Calculations with PBE, run in Quantum ESPRESSO 7.5, provide the elastic constant C12 and maximum zone-centre phonon frequency without LO shift of the 6 crystals of space group P31m in the table below.

```
crystal     C12 (GPa)  max. phonon at Γ, no LO shift (cm⁻¹)
ScAl2In3N6      109.2                                665.82
Si5PbC6          93.5                                866.36
Al5GaN6         124.7                                708.10
Si5SnC6          98.4                                849.33
Cd6Te5Se         29.8                                161.44
Zn3Si2GeN6      107.9                                952.52
```

Across the table, the maximum zone-centre phonon frequency without LO shift and the elastic constant C12 vary without any evident connection. Of all entries, Zn3Si2GeN6 has the highest maximum zone-centre phonon frequency without LO shift, at 952.52 cm⁻¹, and Cd6Te5Se the lowest maximum zone-centre phonon frequency without LO shift, at 161.44 cm⁻¹. Crystals that contain silicon, 3 in this table, reach a mean maximum zone-centre phonon frequency without LO shift of 889.40 cm⁻¹, while the others average 511.79 cm⁻¹.